Density, basal-plane Drude plasma energy and basal-plane product of resistivity and mean free path of crystals of three elements

The table below lists density, basal-plane Drude plasma energy and basal-plane product of resistivity and mean free path for 7 crystals of three elements. All values were calculated with r2SCAN in the unnamed code.

```
crystal	structure	density (g/cm³)	basal-plane Drude plasma energy (eV)	basal-plane product of resistivity and mean free path (×10⁻¹⁶ Ω m²)
AlWC2	P3m1	7.74	3.28	17.88
TaWC2	P3m1	12.11	3.44	17.65
Ta2Al3Pt	R-3m	11.43	3.88	16.70
LaRu2P2	I4/mmm	7.53	3.89	18.64
YPd2Si2	I4/mmm	7.01	4.71	15.05
BaZn3Ga	I4mm	6.11	4.84	13.57
Nb2VC3	P-3m1	7.19	5.66	8.67
```

TaWC2 has the highest density in the table, at 12.11 g/cm³. BaZn3Ga has the lowest, at 6.11 g/cm³. Basal-plane Drude plasma energy and density mostly move in opposite directions. Where the basal-plane Drude plasma energy is higher, the density is usually lower. Compare TaWC2 with AlWC2. TaWC2 has the higher basal-plane Drude plasma energy of the two, 3.44 eV against 3.28 eV. Its density is still higher, 12.11 g/cm³ against 7.74 g/cm³. Ta2Al3Pt has a basal-plane Drude plasma energy of 3.88 eV and LaRu2P2 one of 3.89 eV, nearly the same. The density is 11.43 g/cm³ for Ta2Al3Pt but 7.53 g/cm³ for LaRu2P2.